Numerical experiment: lattice parameter a and density of crystals of space group I-4 that contain selenium

The table lists the lattice parameter a and density of 9 crystals of space group I-4 that contain selenium, all calculated with LDA in GPAW 26.7.0.

```
crystal      a (Å)  density (g/cm³)
YInAg2Se4     5.95            5.612
LiIn2AgSe4    5.93            5.369
LiGa2AgSe4    5.81            5.153
LiAl2AgSe4    5.80            4.427
AlCdCuHgSe4   5.79            6.268
In2CdSe4      5.74            5.821
Hg2SnSe4      5.72            7.461
TiHg2Se4      5.65            7.155
GaInCu2Se4    5.61            5.889
```

Sorting the table by density shows the lattice parameter a decreasing for the most part. The tendency fails for YInAg2Se4 relative to LiAl2AgSe4: the density is higher for YInAg2Se4 (5.612 g/cm³, as against 4.427 g/cm³), whereas the lattice parameter a is larger (5.95 Å, as against 5.80 Å). For the 4 crystals that contain silver, the mean lattice parameter a comes to 5.87 Å. The remaining crystals average 5.70 Å.